Density of states near the Fermi level and volume per atom of crystals of space group P-6m2

The table lists the density of states near the Fermi level and volume per atom of 7 crystals of space group P-6m2, all calculated with PBEsol in VASP.

| crystal | DOS within 0.2 eV of the Fermi level (states/eV per atom) | volume per atom (Å³) |
|---|---|---|
| BaPtSb | 0.66 | 29.028 |
| Zr3Hf2Ga | 0.87 | 21.216 |
| Mg4CuAs3 | 0.17 | 21.044 |
| NiCuSn2 | 0.37 | 17.453 |
| NiIrRu2 | 1.04 | 12.934 |
| Mg2MoN2F | 0.34 | 11.329 |
| ZnCr4GeC2 | 0.82 | 10.770 |

The highest density of states near the Fermi level belongs to NiIrRu2 (1.04 states/eV per atom) and the lowest to Mg4CuAs3 (0.17 states/eV per atom). In this table, the density of states near the Fermi level and the volume per atom show no clear relation to each other.